# Calculated Poisson's ratio, maximum zone-centre phonon frequency without LO shift and mean nearest-neighbour distance for crystals that contain copper

Let's start with the table. It has 14 crystals that contain copper, and the Poisson's ratio, maximum zone-centre phonon frequency without LO shift and mean nearest-neighbour distance for each come from calculations with SevenNet-0 in SevenNet.

| crystal | Poisson's ratio | max. phonon at Γ, no LO shift (cm⁻¹) | mean nearest-neighbour distance (Å) |
|---|---|---|---|
| BeCu3Te4 (P-43m) | 0.472 | 348.7 | 2.4833 |
| AlCuAg (half-Heusler) | 0.441 | 226.3 | 2.5720 |
| TiNbCu2 (P4mm) | 0.421 | 238.2 | 2.6065 |
| AlCu2Ru (F-43m) | 0.408 | 277.2 | 2.5547 |
| Li3Cu (Cu3Au type) | 0.387 | 368.5 | 2.7796 |
| TiAlCoCu (P4mm) | 0.379 | 290.6 | 2.5179 |
| CoCu3 (Cu3Au type) | 0.369 | 221.9 | 2.5528 |
| CoNi2Cu (Pmm2) | 0.360 | 245.6 | 2.4505 |
| NiCuRh (P3m1) | 0.354 | 252.5 | 2.5448 |
| CuAsTe2 (R-3m) | 0.351 | 148.4 | 2.8230 |
| AlGa2Cu3O6 (C2/m) | 0.347 | 679.2 | 1.9009 |
| Ni3Cu (Cu3Au type) | 0.345 | 261.6 | 2.4954 |
| AlGaCu2O4 (Pnnm) | 0.342 | 750.0 | 1.8984 |
| LuCuO3 (cubic perovskite) | 0.308 | 783.8 | 2.0271 |

Among these crystals, LuCuO3 has the highest maximum zone-centre phonon frequency without LO shift, 783.8 cm⁻¹, while CuAsTe2 has the lowest, 148.4 cm⁻¹. A crystal with a higher maximum zone-centre phonon frequency without LO shift here usually has a smaller mean nearest-neighbour distance, though it isn't a strict rule. Not every crystal fits, though. Li3Cu has a maximum zone-centre phonon frequency without LO shift of 368.5 cm⁻¹ against 245.6 cm⁻¹ for CoNi2Cu, but its mean nearest-neighbour distance, at 2.7796 Å, is larger than the 2.4505 Å of CoNi2Cu. The 3 crystals that contain oxygen have a mean maximum zone-centre phonon frequency without LO shift of 737.7 cm⁻¹, and the rest have one of 261.8 cm⁻¹.